Notes on maximum shift of a host atom and maximum gap near the Fermi level of copper interstitials in crystals that contain oxygen

I ran PBEsol calculations in Quantum ESPRESSO for 8 copper interstitials in crystals that contain oxygen and collected their maximum shift of a host atom and maximum gap near the Fermi level in the table below.

```
crystal,crystal structure,defect,max. shift of a host atom (Å),max. gap near the Fermi level (eV)
KCuO,I4/mmm,"Cu interstitial, cell of 37 atoms",0.062,0.54
LaYTa2O8,C2,"Cu interstitial, cell of 25 atoms",0.171,1.80
Cr2O3,R-3c,"Cu interstitial, cell of 41 atoms",0.197,1.20
WO3,P4/ncc,"Cu interstitial, cell of 33 atoms",0.330,0.26
GaInCu2O4,P-3m1,"Cu interstitial, cell of 33 atoms",0.355,0.22
Ba3HfTi2O9,Cmm2,"Cu interstitial, cell of 31 atoms",0.488,1.42
SiPb6O8,P6_3mc,"Cu interstitial, cell of 31 atoms",0.527,0.95
MgZn5O6,Cm,"Cu interstitial, cell of 37 atoms",1.072,1.18
```

The Cu interstitial in LaYTa2O8 has the largest maximum gap near the Fermi level in the table, 1.80 eV, and the Cu interstitial in GaInCu2O4 has the smallest maximum gap near the Fermi level, 0.22 eV. In this set, knowing the maximum gap near the Fermi level of a crystal tells me little about its maximum shift of a host atom. For the Cu interstitial in Cr2O3 I get a maximum gap near the Fermi level of 1.20 eV and for the Cu interstitial in MgZn5O6 one of 1.18 eV, so nearly the same. Their maximum shifts of a host atom, 0.197 Å and 1.072 Å, are clearly apart.